Collected here are the minimum direct gaps of 9 crystals that contain nitrogen, as obtained from HLE17 calculations in VASP 6.6.1. All calculations start from structures relaxed earlier with r2SCAN. As for the mean atomic mass, it follows from the formula rather than from the calculations.

```json
[
  {"crystal": "CaCN2", "structure": "P6_3/mmc", "minimum direct gap (eV)": 4.8, "mean atomic mass (u)": 20},
  {"crystal": "AlN", "structure": "P4_2/mnm", "minimum direct gap (eV)": 4.6, "mean atomic mass (u)": 20},
  {"crystal": "MgCN2", "structure": "P6_3/mmc", "minimum direct gap (eV)": 4.6, "mean atomic mass (u)": 16},
  {"crystal": "AgCSN", "structure": "R3m", "minimum direct gap (eV)": 4.1, "mean atomic mass (u)": 41},
  {"crystal": "ZrZnN2", "structure": "P3m1", "minimum direct gap (eV)": 3.1, "mean atomic mass (u)": 46},
  {"crystal": "Li2HfN2", "structure": "P-3m1", "minimum direct gap (eV)": 3.0, "mean atomic mass (u)": 44},
  {"crystal": "Li2SnN2", "structure": "P-3m1", "minimum direct gap (eV)": 2.8, "mean atomic mass (u)": 32},
  {"crystal": "YSc2In2N5", "structure": "R-3m", "minimum direct gap (eV)": 1.7, "mean atomic mass (u)": 48},
  {"crystal": "GaIn3N4", "structure": "P3m1", "minimum direct gap (eV)": 0.4, "mean atomic mass (u)": 59}
]
```

CaCN2 has the largest minimum direct gap in the table, 4.8 eV, and GaIn3N4 the smallest minimum direct gap, 0.4 eV. On the whole, a larger minimum direct gap goes with a lower mean atomic mass in this table. For ZrZnN2 and Li2SnN2 the tendency does not hold. With 3.1 eV, the minimum direct gap of ZrZnN2 is larger than the 2.8 eV of Li2SnN2, yet its mean atomic mass, 46 u, is higher than 32 u. A mean minimum direct gap of 4.5 eV is found for the 3 crystals that contain carbon, compared with 2.6 eV for the others.